Table of minimum direct gaps, crystals that contain oxygen

The table lists minimum direct gaps for 11 crystals that contain oxygen, calculated with rVV10 in VASP. These calculations start from structures relaxed with r2SCAN. The mass column is derived from the formula alone.

| crystal | mean atomic mass (u) | minimum direct gap (eV) |
|---|---|---|
| ZrO2 (P2_1/c) | 41.1 | 3.692 |
| Ba2SnPbO6 (I4/m) | 69.7 | 0.347 |
| Ga3AsP2O12 (C2) | 29.9 | 3.863 |
| InGaZnO4 (R3m) | 44.8 | 1.249 |
| Li7BiO6 (R3) | 25.3 | 2.288 |
| LuScAl2O6 (P2_1/c) | 37.0 | 3.007 |
| SrZrO3 (P4mm) | 45.4 | 3.716 |
| PbZrO3 (P4mm) | 69.3 | 2.592 |
| LiInO2 (I4_1/amd) | 38.4 | 2.517 |
| Ba3MgNb2O9 (P-3m1) | 51.1 | 3.084 |
| LaLuAl2O6 (P-3m1) | 46.4 | 3.619 |

In this set, minimum direct gap does not follow mean atomic mass in any clear way. Of all entries, Ga3AsP2O12 shows the largest minimum direct gap (3.863 eV) and Ba2SnPbO6 the smallest (0.347 eV).